Calculated mean nearest-neighbour distance and surface energy for films that contain tin

The table lists mean nearest-neighbour distance and surface energy for 19 films that contain tin, all calculated at the PET-MAD-S 1.6 level with UPET.

```
crystal	crystal structure	film	mean nearest-neighbour distance (Å)	surface energy (J/m²)
SnC(11-20)	R-3m	3.5 Å	1.7695	0.560
Si2SnC3(100)	Imm2	6.5 Å	1.8618	2.387
Sn3N4(0001)	P6_3/m	6.9 Å	1.9916	1.691
SnF2(001)	P4_12_12	10.2 Å	2.0837	0.181
Cs2SnF6(11-20)	P-3m1	6.3 Å	2.1683	0.339
ZnSnAs2(11-20)	P3m1	6.3 Å	2.4900	0.610
SnS2(001)	Fd-3m	10.4 Å	2.5246	0.416
CuAgSn(001)	I4/mmm	6.3 Å	2.6821	0.493
SiSn2Pb(010)	P2_1/m	6.7 Å	2.6919	0.689
PtSnTe4(110)	Imma	11.4 Å	2.7045	0.325
SnSe(001)	rock salt	11.9 Å	2.7211	0.116
Pd3Sn(111)	Cu3Au type	7.0 Å	2.7877	1.287
Sn2Te5(010)	C2/m	8.6 Å	2.8079	0.301
AuSn3(110)	P4/mmm	8.4 Å	2.8092	0.506
La2Au2SnAs(11-20)	P-6m2	7.0 Å	2.8153	1.009
CdAuSn2(10-10)	P-3m1	15.6 Å	2.8185	0.640
Ti3Sn(001)	Cmcm	7.0 Å	2.8584	1.744
SnTe(110)	rock salt	9.0 Å	2.9811	0.220
HfSn(11-20)	R-3m	11.2 Å	3.0041	1.336
```

At 2.387 J/m², the surface energy of Si2SnC3(100) is the highest in the set, while SnSe(001) sits at the bottom with 0.116 J/m². Within this set, the surface energy cannot be read off from the mean nearest-neighbour distance. The 3 crystals that contain tellurium have a mean surface energy of 0.282 J/m². The others average 0.875 J/m². Similar mean nearest-neighbour distance, different surface energy: CdAuSn2(10-10) has 2.8185 Å and 0.640 J/m², Ti3Sn(001) has 2.8584 Å and 1.744 J/m².